**Results for films with (100) faces that contain nickel: mean nearest-neighbour distance and work function**

We report the calculated mean nearest-neighbour distance and work function of 10 films with (100) faces that contain nickel. All values come from r2SCAN+rVV10 runs in the unnamed plane-wave code.

| crystal | crystal structure | film | mean nearest-neighbour distance (Å) | work function (eV) |
|---|---|---|---|---|
| La2Ni2Sn(100) | P4/mbm | 7.5 Å | 2.583 | 2.6 |
| Nb2Ni(100) | I4/mcm | 12.3 Å | 2.535 | 3.7 |
| NiSn(100) | Pnma | 8.8 Å | 2.513 | 4.7 |
| NiRuGe2(100) | P2_1 | 4.8 Å | 2.399 | 4.6 |
| NiGe(100) | Pnma | 5.3 Å | 2.323 | 4.7 |
| NiSi(100) | Pmmn | 17.7 Å | 2.307 | 4.9 |
| CoNi2Si6(100) | Immm | 5.7 Å | 2.292 | 5.1 |
| NiPdSi2(100) | Pmn2_1 | 5.1 Å | 2.276 | 4.6 |
| GaNi7P2(100) | I4/mmm | 7.2 Å | 2.231 | 4.8 |
| NiAsO4(100) | I4_1md | 9.3 Å | 1.804 | 7.5 |

Among these crystals, the mean nearest-neighbour distance of La2Ni2Sn(100) is largest, at 2.583 Å. That of NiAsO4(100) is smallest, at 1.804 Å. Crystals with a larger mean nearest-neighbour distance tend to have a smaller work function. NiSn(100) departs from this trend: its mean nearest-neighbour distance of 2.513 Å exceeds the 2.276 Å of NiPdSi2(100), yet its work function of 4.7 eV is larger than the 4.6 eV of NiPdSi2(100).